The following table contains calculated values of the electron affinity, surface energy and band gap for 12 films that contain zinc. The calculations were performed in VASP with PBEsol.

| crystal | crystal structure | film | electron affinity (eV) | surface energy (J/m²) | band gap (eV) |
|---|---|---|---|---|---|
| HfZn2SnO6(010) | P2_1/c | 8.0 Å | 4.56 | 1.20 | 1.98 |
| MnZnSe2(11-20) | P3m1 | 8.1 Å | 4.51 | 0.38 | 0.50 |
| MgZn2CdO4(010) | Cm | 6.6 Å | 4.45 | 0.99 | 1.44 |
| ZnHg2Te2Se(100) | Imm2 | 8.8 Å | 4.36 | 0.20 | 0.68 |
| ZnSe(10-10) | P6_3mc | 10.4 Å | 4.15 | 0.48 | 1.41 |
| MgZn2O3(11-20) | P3m1 | 8.1 Å | 3.99 | 1.18 | 1.67 |
| CdZnS2(110) | I-42d | 4.0 Å | 3.66 | 0.39 | 2.40 |
| ZnCdSeS(11-20) | P3m1 | 4.0 Å | 3.56 | 0.32 | 2.55 |
| ZnS(11-20) | P6_3mc | 9.5 Å | 3.56 | 0.50 | 2.56 |
| MgZnHgTe3(11-20) | P3m1 | 4.5 Å | 3.44 | 0.23 | 2.04 |
| MgZn3S4(100) | Pmn2_1 | 5.7 Å | 3.28 | 0.53 | 2.88 |
| ZnCN2(110) | I-42d | 15.5 Å | 3.09 | 0.37 | 3.06 |

As a rule, though not without exceptions, the crystals with the larger band gap are those with the smaller electron affinity. One exception is HfZn2SnO6(010), compared with ZnHg2Te2Se(100). Although the band gap of HfZn2SnO6(010) is larger (1.98 eV against 0.68 eV), its electron affinity (4.56 eV) is larger than that of ZnHg2Te2Se(100) (4.36 eV).